# Crystals that contain tin: minimum direct gaps

We calculated the minimum direct gaps for 11 crystals that contain tin, using HSE06 in VASP 6.6.1, and collected the results in the table that follows. All crystal structures had been relaxed with PBE before these calculations were run. Unlike the other columns, the mean atomic mass follows from the formula alone.

```
crystal	mean atomic mass (u)	minimum direct gap (eV)
Rb2SnF6 (P-3m1)	44.85	7.572
SnSiO4 (F222)	35.13	4.262
TiSn3O8 (C222)	44.33	4.036
SnSiO4 (Pmma)	35.13	3.977
Ti2SnPbO6 (R-3)	51.76	3.101
SrSnN2 (P4/nmm)	58.59	1.864
K2SnPbICl5 (Pmmm)	70.83	1.808
SnSeS (Imma)	76.58	1.100
MgSnAs2 (I-42d)	73.21	1.077
PtSnSe (P2_13)	130.92	1.032
Sr3SnO (Pm-3m)	79.51	0.199
```

If you sort by mean atomic mass, the minimum direct gaps tend to drop as you go, so a higher mean atomic mass mostly goes with a smaller minimum direct gap. An exception is Rb2SnF6: its mean atomic mass is higher than that of SnSiO4 (Pmma) (44.85 u against 35.13 u), yet its minimum direct gap is larger (7.572 eV against 3.977 eV).

Rb2SnF6 comes out with the largest minimum direct gap in the table, 7.572 eV, while Sr3SnO has the smallest, 0.199 eV. For Rb2SnF6 and TiSn3O8 the mean atomic mass barely differs (44.85 u, 44.33 u), whereas the minimum direct gap clearly does (7.572 eV, 4.036 eV).